**A look at minimum direct gaps in crystals that contain oxygen**

For 10 crystals that contain oxygen, we calculated the minimum direct gaps. The calculations used r2SCAN and were carried out in VASP. The geometries used here were relaxed in advance with PBE. The mean atomic mass comes from the formula alone, not from the calculations.

```
crystal     structure  minimum direct gap (eV)  mean atomic mass (u)
NaTeH6O6F          R3                      4.4                    18
Si3GeO8          C2/m                      4.3                    24
YTaSi2O8        I-4m2                      3.9                    38
ZrHfTiGeO8        I-4                      3.9                    43
RbBiO2           C2/c                      2.5                    82
Ta3VO10          Amm2                      2.2                    54
Hf2SiGeO8        Cmmm                      2.1                    49
Tl6TeO6           R-3                      1.9                   112
SiSn3O8           R-3                      1.7                    43
KHf2BiO6        Fm-3m                      1.2                    70
```

In most cases, the crystals with the higher mean atomic mass show the smaller minimum direct gap. RbBiO2 and SiSn3O8 break the pattern. The mean atomic mass of RbBiO2, 82 u, is higher than the 43 u of SiSn3O8. Even so, its minimum direct gap is larger: 2.5 eV against 1.7 eV.

Tl6TeO6 and KHf2BiO6 also go against the trend. Tl6TeO6 has the higher mean atomic mass, at 112 u against 70 u. Yet its minimum direct gap of 1.9 eV is larger than the 1.2 eV of KHf2BiO6. The minimum direct gap spans a range from 1.2 eV for KHf2BiO6 to 4.4 eV for NaTeH6O6F.